**A table of lattice parameter c and mean nearest-neighbour distance for crystals of the NiAs type that contain phosphorus**

Here we look at 8 crystals of the NiAs type that contain phosphorus. Their lattice parameter c and mean nearest-neighbour distance, as listed below, are results of calculations with PBEsol, performed in the unnamed code. The mean atomic mass is included for comparison. It is fixed by the formula and is not a computed result.

| crystal | mean atomic mass (u) | c (Å) | mean nearest-neighbour distance (Å) |
|---|---|---|---|
| AlP | 29 | 5.76 | 2.5139 |
| CrP | 41 | 5.95 | 2.2994 |
| TiP | 39 | 5.97 | 2.4862 |
| VP | 41 | 6.25 | 2.3690 |
| MoP | 63 | 6.40 | 2.4412 |
| WP | 107 | 6.44 | 2.4481 |
| InP | 73 | 6.53 | 2.7452 |
| TaP | 106 | 6.70 | 2.5174 |

Broadly speaking, the mean atomic mass increases with the lattice parameter c in this set, so that a larger lattice parameter c generally means a higher mean atomic mass. Not every crystal fits this picture. For TiP the lattice parameter c is 5.97 Å, which is larger than the 5.95 Å of CrP, but for CrP the mean atomic mass is 41 u, and that of TiP, 39 u, is lower. The series CrP 5.95 Å, MoP 6.40 Å, WP 6.44 Å is instructive. Only one element changes, moving down a group of the periodic table, and the lattice parameter c rises at every step.